For 14 crystals of three elements, the density and mean nearest-neighbour distance were calculated with SevenNet-l3i5 using SevenNet, and the results are gathered in the following table. Whereas the other quantities were calculated, the mean atomic mass is obtained directly from the formula of each crystal.

| crystal | density (g/cm³) | mean nearest-neighbour distance (Å) | mean atomic mass (u) |
|---|---|---|---|
| Pb2TeSe (Pmmn) | 7.881 | 3.137 | 155 |
| GaAuTe2 (I4_1/amd) | 8.655 | 2.918 | 130 |
| Pb4SeS3 (Cmmm) | 7.485 | 3.012 | 125 |
| In2CoSn (P3m1) | 7.768 | 2.779 | 102 |
| Rh6Sn5B2 (P-62m) | 9.407 | 2.412 | 95 |
| Zr2Hf3N5 (C2/m) | 11.001 | 2.255 | 79 |
| ScCoTe (P-43m) | 6.527 | 2.641 | 77 |
| CaMg2Sb2 (P-3m1) | 3.807 | 2.954 | 66 |
| Ti3Bi4O12 (I4/mmm) | 7.930 | 2.054 | 62 |
| Ce2HfO6 (P-3m1) | 8.076 | 2.250 | 62 |
| Ta3CuO8 (Pmmn) | 7.415 | 1.893 | 61 |
| LuAlO3 (I4/mcm) | 8.334 | 1.955 | 50 |
| Zr3TiO8 (Amm2) | 5.449 | 2.020 | 37 |
| MnCrO4 (Cmmm) | 4.778 | 1.921 | 28 |

The largest mean nearest-neighbour distance in the table is found for Pb2TeSe, namely 3.137 Å, and the smallest for Ta3CuO8, namely 1.893 Å. In most cases, a crystal whose mean nearest-neighbour distance is larger than that of another also has the higher mean atomic mass of the two, though some pairs depart from this pattern. The comparison between CaMg2Sb2 and Rh6Sn5B2 does not fit this picture. The mean nearest-neighbour distance of CaMg2Sb2 is 2.954 Å, larger than the 2.412 Å of Rh6Sn5B2, but the mean atomic mass of CaMg2Sb2 is lower, at 66 u compared with 95 u. Although the mean nearest-neighbour distance of GaAuTe2 (2.918 Å) is almost identical to that of CaMg2Sb2 (2.954 Å), the two differ markedly in mean atomic mass, with 130 u against 66 u.